Computed volume per atom, band gap and density for crystals of space group I4/mcm that contain lead

The table lists the calculated volume per atom, band gap and density of 10 crystals of space group I4/mcm that contain lead, obtained with r2SCAN in VASP. Mean atomic masses are obtained from the formulas alone and are not results of the calculations.

| crystal | volume per atom (Å³) | mean atomic mass (u) | band gap (eV) | density (g/cm³) |
|---|---|---|---|---|
| RhPb2 | 22.2 | 172 | 0.00 | 12.875 |
| CdPbS2 | 22.8 | 96 | 0.37 | 6.995 |
| FePb2 | 22.9 | 157 | 0.00 | 11.349 |
| PdPb2 | 23.7 | 174 | 0.00 | 12.165 |
| PbS2 | 23.8 | 90 | 0.30 | 6.309 |
| CdPbSe2 | 25.4 | 119 | 0.33 | 7.798 |
| HgPbSe2 | 25.7 | 141 | 0.38 | 9.140 |
| HgPb2 | 29.2 | 205 | 0.00 | 11.664 |
| CdPbTe2 | 30.6 | 144 | 0.47 | 7.811 |
| TlPbBr3 | 38.1 | 130 | 2.35 | 5.680 |

For CdPbS2 0.37 eV, CdPbSe2 0.33 eV, CdPbTe2 0.47 eV, where only one element changes down a group, the band gap rises at some steps and falls at others. In general, the density is lower for crystals whose band gap is larger. Compared with PbS2, HgPbSe2 has the larger band gap (0.38 eV against 0.30 eV), yet its density is higher, at 9.140 g/cm³ against 6.309 g/cm³.